We ran TM calculations in VASP for 12 crystals that contain hafnium. The table shows the resulting volume per atom and minimum direct gap.

<table>
<tr><th>crystal</th><th>structure</th><th>volume per atom (Å³)</th><th>minimum direct gap (eV)</th></tr>
<tr><td>Hf2N2O</td><td>I4/mmm</td><td>17.2</td><td>2.307</td></tr>
<tr><td>Hf3GeO8</td><td>Immm</td><td>11.7</td><td>2.350</td></tr>
<tr><td>HfTiO4</td><td>I4_1md</td><td>11.5</td><td>2.599</td></tr>
<tr><td>Hf3SiO8</td><td>Immm</td><td>11.3</td><td>2.718</td></tr>
<tr><td>ZrHf3O8</td><td>Amm2</td><td>11.1</td><td>4.551</td></tr>
<tr><td>La2MgHfO6</td><td>R-3</td><td>12.9</td><td>4.654</td></tr>
<tr><td>Hf3SnO8</td><td>Immm</td><td>12.5</td><td>2.831</td></tr>
<tr><td>Ba2HfTiO6</td><td>P4mm</td><td>13.7</td><td>2.586</td></tr>
<tr><td>Hf2SiSnO8</td><td>Immm</td><td>11.2</td><td>2.207</td></tr>
<tr><td>MgHfN2</td><td>R-3m</td><td>11.1</td><td>2.381</td></tr>
<tr><td>Hf3TiO8</td><td>Immm</td><td>12.0</td><td>2.687</td></tr>
<tr><td>HfGeO3</td><td>cubic perovskite</td><td>13.5</td><td>1.845</td></tr>
</table>

Knowing the minimum direct gap of a crystal here does not tell much about its volume per atom.